# Data set on arsenic vacancies: outward shift of the neighbours, defect formation energy and maximum shift of a host atom

This section reports the outward shift of the neighbours, defect formation energy and maximum shift of a host atom of 14 arsenic vacancies. The values were calculated with UPET 0.3.1, using PET-MAD-S 1.6.

\begin{tabular}{lrrrrr}
\hline
crystal & crystal structure & defect & mean outward shift of neighbours (Å) & defect formation energy (eV) & max. shift of a host atom (Å) \\
\hline
Sb2As2Te5Se & Cm & As vacancy (next to 6 Te), cell of 29 atoms & 0.2 & 0.8 & 0.427 \\
Sb3As & R-3m & As vacancy, +1.5\% biaxial strain in the (0001) plane, cell of 31 atoms & -0.3 & 1.4 & 0.320 \\
RuAsP & Pmn2\_1 & As vacancy, cell of 23 atoms & 0.1 & 2.5 & 0.272 \\
In3Sb2As & Imm2 & As vacancy, +2.25\% biaxial strain in the (001) plane, cell of 29 atoms & -0.1 & 2.5 & 0.642 \\
GaInSbAs & Pm & As vacancy (next to 3 Ga and 1 In), cell of 31 atoms & -0.1 & 2.6 & 1.162 \\
Ga2In2As3P & Pmm2 & As vacancy (site 1 of 3), cell of 31 atoms & 0.0 & 2.7 & 0.486 \\
GaInAs2 & R3m & As vacancy (next to 3 Ga and 1 In), cell of 27 atoms & 0.1 & 3.0 & 0.810 \\
NbMoAs2 & P-3m1 & As vacancy (site 2 of 2), cell of 31 atoms & 0.0 & 3.4 & 0.102 \\
Ga2AsP & R3m & As vacancy (site 1 of 2), cell of 31 atoms & -0.1 & 3.6 & 0.331 \\
GaAs & I-4m2 & As vacancy, +1\% biaxial strain in the (001) plane, cell of 31 atoms & 0.0 & 3.6 & 0.537 \\
ScAs & rock salt & As vacancy, cell of 31 atoms & 0.1 & 3.6 & 0.127 \\
GaAlAs2 & C222 & As vacancy (site 2 of 2), cell of 23 atoms & 0.0 & 4.0 & 0.565 \\
Al2GaAs3 & Imm2 & As vacancy (next to 3 Al and 1 Ga), cell of 29 atoms & -0.2 & 4.0 & 0.452 \\
Al5GaAs5P & Pm & As vacancy (site 2 of 5), cell of 23 atoms & -0.1 & 4.1 & 0.550 \\
\hline
\end{tabular}

When the outward shift of the neighbours is compared with the defect formation energy across the table, no systematic trend emerges. For the subset of 4 crystals that contain antimony, the average defect formation energy amounts to 1.8 eV, whereas the other crystals average 3.5 eV. The defect formation energies range from 0.8 eV for the As vacancy in Sb2As2Te5Se to 4.1 eV for the As vacancy in Al5GaAs5P.